Values of volume per atom and maximum atomic spin moment in crystals that contain nickel

The table lists the volume per atom and maximum atomic spin moment of 15 crystals that contain nickel, calculated with r2SCAN in VASP 6.6.1.

```json
[
  {"crystal": "Fe3Ni2AgPt6 (C2/m)", "volume per atom (Å³)": 14.1, "max. spin moment of an atom (μB)": 3.46},
  {"crystal": "MgCd2NiO4 (P3m1)", "volume per atom (Å³)": 13.9, "max. spin moment of an atom (μB)": 1.61},
  {"crystal": "CoNi2Ru3Si3 (I-4m2)", "volume per atom (Å³)": 13.7, "max. spin moment of an atom (μB)": 1.43},
  {"crystal": "ErNi4Ag (F-43m)", "volume per atom (Å³)": 13.7, "max. spin moment of an atom (μB)": 2.86},
  {"crystal": "FeNiPt2 (P4/mmm)", "volume per atom (Å³)": 13.5, "max. spin moment of an atom (μB)": 3.45},
  {"crystal": "Fe3Ni4Ir2 (Fmm2)", "volume per atom (Å³)": 12.0, "max. spin moment of an atom (μB)": 3.08},
  {"crystal": "La2TiNiO6 (Fm-3m)", "volume per atom (Å³)": 11.9, "max. spin moment of an atom (μB)": 1.63},
  {"crystal": "FeNi6Sn (P4/mmm)", "volume per atom (Å³)": 11.7, "max. spin moment of an atom (μB)": 3.21},
  {"crystal": "Ni7Sb (Fm-3m)", "volume per atom (Å³)": 11.6, "max. spin moment of an atom (μB)": 0.86},
  {"crystal": "Fe4Co3Ni (Cmmm)", "volume per atom (Å³)": 11.4, "max. spin moment of an atom (μB)": 3.05},
  {"crystal": "MnFeNi9Pt (Amm2)", "volume per atom (Å³)": 11.3, "max. spin moment of an atom (μB)": 3.68},
  {"crystal": "FeNi2O4 (spinel)", "volume per atom (Å³)": 9.6, "max. spin moment of an atom (μB)": 3.82},
  {"crystal": "FeCo3Ni4B4 (Amm2)", "volume per atom (Å³)": 8.7, "max. spin moment of an atom (μB)": 2.78},
  {"crystal": "FeCoNi6B4 (Amm2)", "volume per atom (Å³)": 8.6, "max. spin moment of an atom (μB)": 2.73},
  {"crystal": "CoNiB (Fmmm)", "volume per atom (Å³)": 8.6, "max. spin moment of an atom (μB)": 1.41}
]
```

In these crystals, the maximum atomic spin moment and the volume per atom do not appear to be related in any clear way. Although their maximum atomic spin moment is almost equal (1.43 μB for CoNi2Ru3Si3, 1.41 μB for CoNiB), the two crystals differ markedly in volume per atom, with 13.7 Å³ and 8.6 Å³.